**Crystals of space group P3m1: calculated mean nearest-neighbour distances**

We calculated the mean nearest-neighbour distances of 12 crystals of space group P3m1 with PBEsol in GPAW, and the table collects the results. Unlike the other columns, the mean atomic mass comes directly from the formula, not from the calculations. Some of the crystals here exist only on paper. Calculations of this type do not decide whether they can be made.

| crystal | mean nearest-neighbour distance (Å) | mean atomic mass (u) |
|---|---|---|
| LiAlO2 | 1.783 | 16.5 |
| TaSi5SnC5 | 1.957 | 41.7 |
| Si2C | 1.969 | 22.7 |
| Hf2Si4Ge3C3 | 2.133 | 60.3 |
| TiMo3C2N2 | 2.148 | 48.5 |
| Si5Ge4Sn3C4 | 2.165 | 52.2 |
| HfAl2W3C2 | 2.290 | 101.0 |
| CoCu | 2.438 | 61.2 |
| InCuAuPd | 2.615 | 120.4 |
| HgZnTe2 | 2.679 | 130.3 |
| MgZnBiI | 2.741 | 106.4 |
| BiSbTe | 3.029 | 152.8 |

Among these crystals, LiAlO2 has the smallest mean nearest-neighbour distance, 1.783 Å, while that of BiSbTe is largest, 3.029 Å. The mean atomic mass and the mean nearest-neighbour distance tend to rise together: a higher mean atomic mass usually means a larger mean nearest-neighbour distance. TaSi5SnC5 and Si2C go against this tendency: TaSi5SnC5 has the higher mean atomic mass (41.7 u against 22.7 u), yet its mean nearest-neighbour distance, 1.957 Å, is smaller than that of Si2C, 1.969 Å.